**Table of longitudinal speed of sound, minimum optical phonon frequency and transverse speed of sound for crystals of space group P6_3/mmc**

This table reports the longitudinal speed of sound, minimum optical phonon frequency and transverse speed of sound of 9 crystals of space group P6_3/mmc, calculated with MACE-MPA-0 using MACE 0.3.16.

```
crystal    longitudinal speed of sound (km/s)  min. optical phonon at Γ (cm⁻¹)  transverse speed of sound (km/s)
RbBiTe2                                  2.51                             18.6                             1.427
LiAgGe                                   3.76                             35.1                             1.796
W2GeC                                    4.82                             46.6                             2.382
BaAl2P2                                  5.91                             50.5                             3.427
Ti2RuC                                   6.01                             38.0                             2.650
Zn4AlGaO7                                6.46                             27.3                             3.064
GaInO3                                   6.29                             81.3                             3.308
Li2MgPb                                  3.44                            -84.2                             2.019
ZrAlNi2                                  6.06                            112.7                             3.248
```

Among these crystals, ZrAlNi2 has the highest minimum optical phonon frequency, 112.7 cm⁻¹, and Li2MgPb the lowest minimum optical phonon frequency, -84.2 cm⁻¹. Crystals with a higher minimum optical phonon frequency tend to have a higher transverse speed of sound as well. One deviation concerns W2GeC and Zn4AlGaO7, where the minimum optical phonon frequency is higher for W2GeC (46.6 cm⁻¹, compared with 27.3 cm⁻¹ for Zn4AlGaO7) but the transverse speed of sound of W2GeC (2.382 km/s) is lower than that of Zn4AlGaO7 (3.064 km/s).

Imaginary phonon frequencies appear in this table with a negative sign. Any such value means that the structure is unstable in this form.